**Calculated band gap and effective hole mass of crystals of space group Cm**

Using GPAW and r2SCAN, we calculated the band gap and effective hole mass for 10 crystals of space group Cm, and the table shows the results. The mean atomic mass is simply worked out from the formula, not calculated like the other properties.

```
crystal        mean atomic mass (u)  band gap (eV)  hole mass (mₑ)
Cd6SeS5                        76.1            1.4             0.4
Cd3Se2S                        87.9            1.1             0.3
GaAlN2                         31.2            3.6             0.6
Al3Ga4As7                      63.2            1.6             0.2
Al4AsP3                        34.5            1.8             0.3
Zn3CdO4                        46.6            0.7             0.5
Ge4Sn4Te7Se                   108.6            0.4             0.1
Mg3ZnCd2Se3S3                  58.0            2.2             0.5
Mg3CdSe2S2                     50.9            2.8             0.6
Sc3Al3In2N8                    34.8            2.3             0.5
```

Here band gap and effective hole mass go hand in hand. Where the band gap is larger, the effective hole mass is usually larger too. Compare Al4AsP3 with Zn3CdO4. Al4AsP3 has a larger band gap, 1.8 eV against 0.7 eV, and still its effective hole mass, at 0.3 mₑ, is smaller than that of Zn3CdO4, at 0.5 mₑ. No crystal in the table exceeds the band gap of GaAlN2, at 3.6 eV, and none falls below that of Ge4Sn4Te7Se, at 0.4 eV. Averaged over the 4 crystals that contain aluminium, the band gap is 2.3 eV. Averaged over all the others, it is 1.4 eV.